**Calculated outward shift of the neighbours and maximum shift of a host atom for point defects in crystals that contain manganese**

Calculations with PBEsol, performed in GPAW 26.7.0, provide the outward shift of the neighbours and maximum shift of a host atom of the 9 point defects in crystals that contain manganese tabulated below.

```
crystal	crystal structure	defect	mean outward shift of neighbours (Å)	max. shift of a host atom (Å)
MnBiSbTe4	–	Te vacancy (next to 3 Sb), sheet, cell of 27 atoms	-0.13	0.143
MnBe2	P6_3/mmc	Be vacancy (site 1 of 2), cell of 35 atoms	-0.06	0.064
MnFe	CsCl type	Fe-on-Mn antisite, cell of 32 atoms	0.00	0.011
CsKMnH6	F-43m	Cs vacancy, cell of 35 atoms	0.04	0.092
MnSe	R-3m	Mn vacancy, cell of 27 atoms	0.06	0.121
Cs2MnF6	Fm-3m	Cs vacancy, cell of 35 atoms	0.09	0.097
Na14Mn2O9	P-3	Na vacancy (site 1 of 3), cell of 24 atoms	0.20	0.250
Na2MnCl4	Pbam	Cl vacancy (5-fold site), cell of 27 atoms	0.26	0.272
Mn2SeS	R-3m	Se-on-Mn antisite, cell of 28 atoms	0.58	0.712
```

Of all crystals listed, the Se-on-Mn antisite in Mn2SeS shows the largest outward shift of the neighbours (0.58 Å). At the other end of the range stands the Te vacancy in MnBiSbTe4, with -0.13 Å. The outward shift of the neighbours and the maximum shift of a host atom show a broad tendency to go together. Crystals with a larger outward shift of the neighbours mostly also have a larger maximum shift of a host atom. The trend does not hold for all pairs. The outward shift of the neighbours of the Cs vacancy in CsKMnH6 is larger than that of the Te vacancy in MnBiSbTe4 (0.04 Å against -0.13 Å), but its maximum shift of a host atom is smaller (0.092 Å against 0.143 Å).